The following table holds calculated values. It gives the band gaps for 16 crystals of space group I-42d. The calculations used HSE06 in VASP. All structures had already been relaxed with PBEsol. This is a different method from the one used for the values. Mean atomic mass comes directly from the formula. The calculations do not produce it.

```json
[
  {"crystal": "In2AsP", "mean atomic mass (u)": 84, "band gap (eV)": 0.934},
  {"crystal": "ZnGeAs2", "mean atomic mass (u)": 72, "band gap (eV)": 1.071},
  {"crystal": "InAlSb2", "mean atomic mass (u)": 96, "band gap (eV)": 1.350},
  {"crystal": "AlAgTe2", "mean atomic mass (u)": 98, "band gap (eV)": 1.994},
  {"crystal": "TiS2", "mean atomic mass (u)": 37, "band gap (eV)": 2.218},
  {"crystal": "NaGaTe2", "mean atomic mass (u)": 87, "band gap (eV)": 2.254},
  {"crystal": "AlCuSe2", "mean atomic mass (u)": 62, "band gap (eV)": 2.270},
  {"crystal": "LiInSe2", "mean atomic mass (u)": 70, "band gap (eV)": 2.633},
  {"crystal": "TiCdN2", "mean atomic mass (u)": 47, "band gap (eV)": 2.810},
  {"crystal": "CuBO2", "mean atomic mass (u)": 27, "band gap (eV)": 2.903},
  {"crystal": "LiAlTe2", "mean atomic mass (u)": 72, "band gap (eV)": 3.085},
  {"crystal": "AlAgS2", "mean atomic mass (u)": 50, "band gap (eV)": 3.135},
  {"crystal": "GeS2", "mean atomic mass (u)": 46, "band gap (eV)": 3.484},
  {"crystal": "SnO2", "mean atomic mass (u)": 50, "band gap (eV)": 3.922},
  {"crystal": "Si2GeN4", "mean atomic mass (u)": 26, "band gap (eV)": 4.750},
  {"crystal": "GeO2", "mean atomic mass (u)": 35, "band gap (eV)": 5.661}
]
```

The table shows a tendency. The mean atomic mass mostly falls as the band gap grows. LiAlTe2 and TiS2 form an exception. LiAlTe2 has the larger band gap of the two, with 3.085 eV against 2.218 eV. Its mean atomic mass, however, is higher, with 72 u against 37 u.